The table below lists the minimum direct gap, surface energy and ionisation energy of 9 films with (100) faces. I calculated all values with PBE in Quantum ESPRESSO.

```json
[
  {"crystal": "ZrO2(100)", "crystal structure": "Pca2_1", "film": "5.3 Å", "minimum direct gap (eV)": 3.770, "surface energy (J/m²)": 1.00, "ionisation energy (eV)": 7.3},
  {"crystal": "SrI2(100)", "crystal structure": "Pnma", "film": "18.9 Å", "minimum direct gap (eV)": 3.843, "surface energy (J/m²)": 0.07, "ionisation energy (eV)": 6.3},
  {"crystal": "MgH2(100)", "crystal structure": "rutile", "film": "6.8 Å", "minimum direct gap (eV)": 3.491, "surface energy (J/m²)": 0.55, "ionisation energy (eV)": 6.0},
  {"crystal": "CdHgS2(100)", "crystal structure": "Pmn2_1", "film": "6.3 Å", "minimum direct gap (eV)": 1.642, "surface energy (J/m²)": 0.24, "ionisation energy (eV)": 5.9},
  {"crystal": "BaSn2PbO6(100)", "crystal structure": "I-42m", "film": "11.7 Å", "minimum direct gap (eV)": 1.071, "surface energy (J/m²)": 0.94, "ionisation energy (eV)": 5.8},
  {"crystal": "Al5As4P(100)", "crystal structure": "Imm2", "film": "4.0 Å", "minimum direct gap (eV)": 2.050, "surface energy (J/m²)": 0.59, "ionisation energy (eV)": 5.7},
  {"crystal": "Al2GaAsN2(100)", "crystal structure": "P2_1", "film": "15.5 Å", "minimum direct gap (eV)": 1.839, "surface energy (J/m²)": 0.76, "ionisation energy (eV)": 5.4},
  {"crystal": "TaIrSi2(100)", "crystal structure": "Pmn2_1", "film": "4.1 Å", "minimum direct gap (eV)": 0.308, "surface energy (J/m²)": 1.33, "ionisation energy (eV)": 4.8},
  {"crystal": "Sc5GaN6(100)", "crystal structure": "C2/m", "film": "6.8 Å", "minimum direct gap (eV)": 0.669, "surface energy (J/m²)": 1.08, "ionisation energy (eV)": 3.5}
]
```

The largest minimum direct gap in the table belongs to SrI2(100) (3.843 eV), the smallest to TaIrSi2(100) (0.308 eV). A larger minimum direct gap tends to come with a higher ionisation energy here, although the pattern is not strict. There are exceptions, such as Al5As4P(100) and CdHgS2(100): Al5As4P(100) has the larger minimum direct gap (2.050 eV against 1.642 eV), yet its ionisation energy is lower (5.7 eV against 5.9 eV).